For each of 11 crystals of three elements, the following table gives the volume per atom and density of states near the Fermi level as calculated with LDA in VASP.

| crystal | volume per atom (Å³) | DOS within 0.2 eV of the Fermi level (states/eV per atom) |
|---|---|---|
| Nb2AlN (P6_3/mmc) | 13.7 | 0.3 |
| TaSi3C4 (P3m1) | 11.1 | 0.3 |
| Cr3Co3Ir2 (P-6m2) | 11.2 | 1.0 |
| LaPtSi (I4_1md) | 21.3 | 0.7 |
| Ag3Pd3Sn2 (Pmm2) | 16.3 | 0.4 |
| InCuTe2 (P4/mmm) | 23.9 | 0.5 |
| Ir2Si2Ge (I4/mmm) | 15.7 | 0.4 |
| AlCo6W (P4/mmm) | 10.6 | 1.2 |
| Cu3SbTe4 (I-42m) | 26.5 | 0.4 |
| ThPd2Ge2 (I4/mmm) | 18.1 | 0.4 |
| LiIn2Ir (Heusler) | 16.4 | 0.4 |

Across the table, the volume per atom ranges from 10.6 Å³ for AlCo6W to 26.5 Å³ for Cu3SbTe4. Here the density of states near the Fermi level and the volume per atom appear to be largely unrelated.

Compared with measurement, LDA usually underestimates volumes slightly and so overestimates densities slightly.